In this table you will find 13 magnesium vacancies. I computed their maximum gap near the Fermi level, maximum shift of a host atom, maximum atomic spin moment and outward shift of the neighbours with r2SCAN, running the unnamed code.

```
crystal,crystal structure,defect,max. gap near the Fermi level (eV),max. shift of a host atom (Å),max. spin moment of an atom (μB),mean outward shift of neighbours (Å)
Mg14Ge5O24,Pbam,"Mg vacancy (site 6 of 6), cell of 85 atoms",3.79,0.26,0.6,0.1
MgO,wurtzite,"Mg vacancy, cell of 47 atoms",3.59,0.24,0.5,0.2
MgAl2O4,spinel,"Mg vacancy, cell of 27 atoms",4.87,0.12,0.4,0.1
MgZnO2,R3m,"Mg vacancy, cell of 27 atoms",2.31,0.22,0.4,0.2
MgS,P6_3mc,"Mg vacancy (site 3 of 4), cell of 63 atoms",2.98,0.32,0.4,0.2
Mg2ZnHgO4,Amm2,"Mg vacancy, cell of 31 atoms",1.00,0.51,0.3,0.2
KMgScN2,P-4m2,"Mg vacancy, cell of 39 atoms",1.50,0.30,0.3,0.2
Mg3Zn2O5,R-3m,"Mg vacancy (site 2 of 2), cell of 39 atoms",3.39,0.17,0.3,0.1
MgSiO3,R3c,"Mg vacancy, cell of 39 atoms",5.99,0.17,0.3,0.1
Mg7ZnO8,Cmmm,"Mg vacancy (site 3 of 4), cell of 63 atoms",4.35,0.19,0.2,0.2
RbMgF3,cubic perovskite,"Mg vacancy, cell of 39 atoms",8.40,0.13,0.2,0.1
MgH2,rutile,"Mg vacancy, cell of 47 atoms",3.76,0.11,0.2,0.1
MgCdSiSnO6,R3,"Mg vacancy, cell of 69 atoms",3.03,0.20,0.1,0.1
```

The maximum shift of a host atom ranges from 0.11 Å for the Mg vacancy in MgH2 up to 0.51 Å for the Mg vacancy in Mg2ZnHgO4. On the whole, crystals with a larger maximum gap near the Fermi level have a smaller maximum shift of a host atom, though the rule is not strict. I would point to the Mg vacancy in MgSiO3 and the Mg vacancy in MgH2 as a case that goes against this. Although the Mg vacancy in MgSiO3 has the larger maximum gap near the Fermi level (5.99 eV, compared with 3.76 eV), its maximum shift of a host atom (0.17 Å) is larger than that of the Mg vacancy in MgH2 (0.11 Å).